### Calculated degrees of spin polarisation near the Fermi level for crystals that contain chromium

For this report, 12 crystals that contain chromium were studied. Their degrees of spin polarisation near the Fermi level, as calculated with LDA in GPAW, are shown in the table. For the relaxation of the crystal structures, PBEsol was used, a different method from the one behind these values. The column with the mean atomic mass follows from the formula alone and is not a calculated result.

```
crystal,structure,degree of spin polarisation (%),mean atomic mass (u)
CrCuTe2,P-4m2,99.73,93
CrAgTeSe,R3m,98.57,92
Cr2GaCuSe6,R3,48.21,71
LaCrGe3,P6_3/mmc,46.34,82
CrTe,NiAs type,35.56,90
TaCrN2,I4mm,28.98,65
CrMoGe2S2,P2/m,24.21,60
CrSiPb,C2,19.90,96
Ti2CrN3,P-3m1,19.60,32
CrMoBiSb3,Pm,17.14,120
CrGe,P2_13,16.05,62
HfCr,WC type,5.19,115
```

Looking at the degree of spin polarisation near the Fermi level, the two ends of the range are CrCuTe2 with 99.73 % and HfCr with 5.19 %. For this set of crystals, the degree of spin polarisation near the Fermi level does not follow the mean atomic mass in any obvious way. The mean degree of spin polarisation near the Fermi level is 77.95 % for the 3 crystals that contain tellurium and 25.07 % for the others. Whether all of these crystals can be made is not something these calculations can show. Some of them exist only on paper.